r2SCAN calculations in VASP gave the maximum atomic spin moment and maximum gap near the Fermi level listed here for 13 point defects in crystals that contain zinc.

| crystal | crystal structure | defect | max. spin moment of an atom (μB) | max. gap near the Fermi level (eV) |
|---|---|---|---|---|
| ZnTe | zinc blende | Ti-doped, cell of 32 atoms | 1.539 | 1.0 |
| ZnCr2O4 | I4_1/amd | O vacancy, cell of 27 atoms | 2.938 | 1.7 |
| MgZnCdO3 | Cm | 16.7% Ag | 0.336 | 0.6 |
| Zn3SeS2 | Cm | 8.33% Sb | 0.249 | 1.4 |
| ZnAl2O4 | spinel | Ni-doped, cell of 56 atoms | 0.937 | 1.8 |
| MgZnAl2Ga2O8 | Imm2 | Mg-on-Ga antisite, cell of 28 atoms | 0.142 | 4.4 |
| ZnS | P6_3mc | Re-doped, cell of 48 atoms | 0.616 | 0.9 |
| MgZnSe2 | P3m1 | 5.56% Sb | 0.286 | 1.2 |
| K4ZnAs2 | R-3m | Au-doped, cell of 28 atoms | 0.158 | 0.9 |
| Zn2AlCuS4 | I-42m | Pb-doped, cell of 40 atoms | 0.121 | 1.5 |
| ZnAlInSe4 | I-4 | Cl-doped, cell of 35 atoms | 0.278 | 1.2 |
| ZnO | wurtzite | Co-doped, cell of 48 atoms | 2.609 | 0.9 |
| Zn3Al2Se6 | R3 | 16.7% In | 0.246 | 1.5 |

At 2.938 μB, the maximum atomic spin moment of the O vacancy in ZnCr2O4 is the largest in the table. At 0.121 μB, that of Pb-doped Zn2AlCuS4 is the smallest. There is no clear link between maximum gap near the Fermi level and maximum atomic spin moment here. Averaged over the 5 crystals that contain oxygen, the maximum atomic spin moment is 1.392 μB. For the others it is 0.437 μB.